The following table summarises the ionisation energy, minimum direct gap and electron affinity of 13 sheets that contain tin, each calculated with HSE06@PBE as implemented in GPAW. We did not relax the structures again. They had already been relaxed with PBE+D3(BJ).

```
crystal                           form  ionisation energy (eV)  minimum direct gap (eV)  electron affinity (eV)
BaSnF4                    single layer                   6.376                     5.57                    1.21
SnPbO2                        2 layers                   5.887                     3.08                    3.44
ZnSnBr6                       2 layers                   7.926                     3.03                    4.93
SnO                           3 layers                   5.593                     2.87                    3.12
SnS2       parallel, S over a deeper S                   7.282                     2.53                    4.99
ZrSn2S6                   single layer                   7.197                     2.43                    5.31
ZrSn3S8                   single layer                   7.216                     2.26                    5.45
HfSn2SeS5                 single layer                   6.658                     1.88                    5.26
GeSnS4                        2 layers                   7.021                     1.86                    5.41
HgSnSe2                       3 layers                   5.768                     1.65                    4.61
HfSn2Se6                      2 layers                   6.270                     1.50                    5.36
GeSn2Se6                      3 layers                   6.217                     1.07                    5.32
HfSn3Se8                      3 layers                   6.409                     0.94                    5.59
```

In most cases, a larger minimum direct gap goes together with a smaller electron affinity. ZrSn2S6 is an exception to this trend: its minimum direct gap is larger than that of HgSnSe2 (2.43 eV against 1.65 eV), yet its electron affinity is larger (5.31 eV against 4.61 eV). Among the crystals in the table, BaSnF4 has the largest minimum direct gap (5.57 eV) and HfSn3Se8 has the smallest minimum direct gap (0.94 eV).